The Young's modulus, minimum optical phonon frequency and bulk modulus of crystals of space group P2_1

We calculated the Young's modulus, minimum optical phonon frequency and bulk modulus of 13 crystals of space group P2_1. The calculations used PET-OMAD-S and were run in UPET.

| crystal | Young's modulus (GPa) | min. optical phonon at Γ (cm⁻¹) | bulk modulus (GPa) |
|---|---|---|---|
| ZnH4SeN2 | 40.2 | 57.39 | 28 |
| Ca2YInTe5 | 40.9 | 27.19 | 35 |
| ZnH4SN2 | 44.1 | 74.57 | 29 |
| CdAgIrSn | 78.6 | 29.53 | 121 |
| HfSnS4 | 84.3 | 69.86 | 79 |
| WMoO6 | 110.8 | 62.36 | 64 |
| IrMoGe2 | 194.8 | 84.31 | 183 |
| Cd2SiGeN4 | 201.4 | 88.81 | 166 |
| ZrMoO4 | 215.0 | 135.31 | 196 |
| GaRu2P | 227.3 | 127.48 | 182 |
| Mg2SiGeN4 | 230.9 | 179.11 | 162 |
| WMoGe2 | 275.0 | 90.35 | 205 |
| HfWO4 | 278.9 | 108.42 | 246 |

Of all crystals in the table, Mg2SiGeN4 has the highest minimum optical phonon frequency and Ca2YInTe5 the lowest. Crystals with a higher Young's modulus mostly have a higher minimum optical phonon frequency as well. WMoGe2 and ZrMoO4 go against this. WMoGe2 has a higher Young's modulus (275.0 GPa against 215.0 GPa), yet its minimum optical phonon frequency is lower (90.35 cm⁻¹ against 135.31 cm⁻¹).